We calculated the band gap, electronic permittivity, maximum zone-centre phonon frequency without LO shift and minimum optical phonon frequency of 11 crystals of three elements with PBE, running VASP, and the values are set out in the table below.

| crystal | structure | band gap (eV) | electronic relative permittivity | max. phonon at Γ, no LO shift (cm⁻¹) | min. optical phonon at Γ (cm⁻¹) |
|---|---|---|---|---|---|
| SrCa2F6 | I4/mmm | 6.9 | 2.24 | 391.3 | 96.9 |
| Na4I3Cl | Pm-3m | 3.8 | 3.11 | 139.6 | −71.8 |
| MgCO3 | R-3c | 5.0 | 2.74 | 1415.8 | 202.8 |
| GaAlN2 | P4/mmm | 1.0 | 6.64 | 625.5 | 215.5 |
| TiSiO4 | Pmma | 3.3 | 2.65 | 1127.7 | −70.4 |
| KNbS3 | R3m | 0.5 | 10.23 | 383.4 | 87.3 |
| Cs2RbI3 | I4/mmm | 3.8 | 2.70 | 63.8 | 16.5 |
| Sr2NCl | R-3m | 1.9 | 4.68 | 374.9 | 101.9 |
| CsGaF4 | I-4m2 | 5.5 | 2.00 | 581.5 | −28.8 |
| TaAlO4 | Cmmm | 1.9 | 4.66 | 820.8 | 94.2 |
| SnSiO4 | Pnc2 | 2.1 | 4.26 | 812.2 | 135.5 |

As a tendency, the electronic permittivity decreased across the table as the band gap increased. This did not hold for MgCO3 and TiSiO4. The band gap of MgCO3 was larger (5.0 eV against 3.3 eV), while its electronic permittivity was higher (2.74 against 2.65). The values of the electronic permittivity spanned the range between CsGaF4, with 2.00, and KNbS3, with 10.23. Negative values in the phonon table were read as imaginary frequencies. Where one appeared, the structure was taken to be unstable in the form considered.